## Density, volume per atom and formation energy across crystals of space group Imm2 that contain nitrogen

Table entries give the density, volume per atom and formation energy for 19 crystals of space group Imm2 that contain nitrogen. These values come from PBE calculations carried out in CP2K. The mean atomic mass requires no calculation of the crystal. It is fixed by the composition.

| crystal | density (g/cm³) | mean atomic mass (u) | volume per atom (Å³) | formation energy (eV/atom) |
|---|---|---|---|---|
| Ga2In3As2N3 | 5.95 | 67.6 | 18.8 | 0.0216 |
| ZrHfTaNb2N5 | 10.50 | 70.7 | 11.2 | -1.3834 |
| ZrHfNb2MoN5 | 9.28 | 62.2 | 11.1 | -1.2234 |
| In3As2N | 5.73 | 84.7 | 24.6 | -0.0319 |
| Al2In5As6N | 5.02 | 78.0 | 25.8 | -0.1942 |
| Ti2VCN2 | 5.47 | 31.1 | 9.4 | -1.3170 |
| Ti2W2CN | 10.80 | 81.6 | 12.5 | -0.5901 |
| GaIn2AsN2 | 6.07 | 67.0 | 18.4 | -0.0386 |
| HfTiNbN3 | 9.33 | 60.2 | 10.7 | -1.6060 |
| LuScInN3 | 8.15 | 62.8 | 12.8 | -1.1474 |
| Ta3CN2 | 14.63 | 97.1 | 11.0 | -0.9819 |
| Ga2InSbN2 | 6.27 | 67.3 | 17.8 | -0.0379 |
| Al2Ga3As3N2 | 4.75 | 51.6 | 18.0 | -0.3193 |
| Zr3MoN2 | 7.15 | 66.3 | 15.4 | -1.0550 |
| Al7As2P3N2 | 3.03 | 32.8 | 18.0 | -0.5987 |
| AlGa2As2N | 4.86 | 55.0 | 18.8 | -0.2841 |
| Nb2CN | 7.74 | 53.0 | 11.4 | -0.7151 |
| ZrHfNb3CN4 | 8.93 | 61.6 | 11.5 | -1.2276 |
| LuAlGaN3 | 8.02 | 52.3 | 10.8 | -0.9043 |

The formation energy ranges from -1.6060 eV/atom for HfTiNbN3 to 0.0216 eV/atom for Ga2In3As2N3. Where the volume per atom is larger, the formation energy is mostly higher too. The tendency does not hold for ZrHfNb3CN4 and LuAlGaN3. Of the two, ZrHfNb3CN4 has the larger volume per atom, at 11.5 Å³ compared with 10.8 Å³. Its formation energy, however, is lower: -1.2276 eV/atom compared with -0.9043 eV/atom. The tendency is broken once more by LuScInN3 in comparison with Nb2CN. Of the two, LuScInN3 shows the larger volume per atom, 12.8 Å³ as opposed to 11.4 Å³. Its formation energy of -1.1474 eV/atom is lower than that of Nb2CN, which is -0.7151 eV/atom. HfTiNbN3 and LuAlGaN3 have nearly the same volume per atom, at 10.7 Å³ and 10.8 Å³. Their formation energies, however, differ clearly: -1.6060 eV/atom and -0.9043 eV/atom. The 4 crystals that contain hafnium have a mean formation energy of -1.3601 eV/atom. For the others, the mean is -0.5463 eV/atom.

Calculations of this kind do not show whether all of these crystals can be made. Some of them exist only on paper.